# Crystals of space group P3m1 and their calculated minimum direct gaps

Listed below are the minimum direct gaps of 6 crystals of space group P3m1, as calculated using vdW-DF-cx and the SIESTA code. All structures used here were relaxed beforehand with PBE. Only the mean atomic mass is taken directly from the formula rather than from the calculations.

\begin{tabular}{lrr}
\hline
crystal & mean atomic mass (u) & minimum direct gap (eV) \\
\hline
ZrHfSiO6 & 43.75 & 2.375 \\
ZrHfSnO6 & 53.82 & 2.885 \\
MgZn2Te3 & 89.64 & 1.365 \\
Ga3AsP2 & 57.67 & 1.038 \\
ZrHfGeO6 & 48.70 & 2.145 \\
AlBN2 & 16.45 & 4.949 \\
\hline
\end{tabular}

The minimum direct gap ranges from 1.038 eV for Ga3AsP2 to 4.949 eV for AlBN2. Crystals with a higher mean atomic mass tend to have a smaller minimum direct gap. One departure from the trend involves ZrHfSnO6 and ZrHfSiO6: ZrHfSnO6 has the higher mean atomic mass of the two (53.82 u versus 43.75 u) but the larger minimum direct gap (2.885 eV versus 2.375 eV).

Calculations of this kind do not establish whether all of these crystals can be made, and some of them exist only on paper.